This table lists density and maximum zone-centre phonon frequency without LO shift for 13 crystals that contain silver. All values were calculated with PET-OMAD-S in UPET 0.3.1.

| crystal | density (g/cm³) | max. phonon at Γ, no LO shift (cm⁻¹) |
|---|---|---|
| InAg6Au (P4/mmm) | 11.6 | 163.8 |
| AgBS2 (R3m) | 4.8 | 872.3 |
| AgPtW2 (Pmm2) | 18.1 | 210.0 |
| AgB3P3 (Pm) | 3.3 | 1021.5 |
| LiAgS2 (Pnnm) | 4.2 | 326.0 |
| MgAgP (half-Heusler) | 4.9 | 221.3 |
| Ga4Ag3 (I4/mmm) | 8.4 | 158.7 |
| Ag5AuSn2 (Pmm2) | 11.1 | 154.1 |
| InAgO2 (P6_3/mmc) | 7.2 | 639.9 |
| Al8Cu4AgIr3 (Cm) | 8.2 | 413.0 |
| AlCoAg2 (P4/mmm) | 8.8 | 279.2 |
| AgMo (Pmma) | 10.7 | 220.3 |
| Ag3AuPd3Sb (Pmmm) | 12.2 | 185.4 |

The densities mostly run against the maximum zone-centre phonon frequencies without LO shift. A crystal with a higher maximum zone-centre phonon frequency without LO shift usually has a lower density. AgPtW2 and Ga4Ag3 run against this tendency. The maximum zone-centre phonon frequency without LO shift of AgPtW2 is higher, at 210.0 cm⁻¹ against 158.7 cm⁻¹. Yet its density is higher, at 18.1 g/cm³ against 8.4 g/cm³.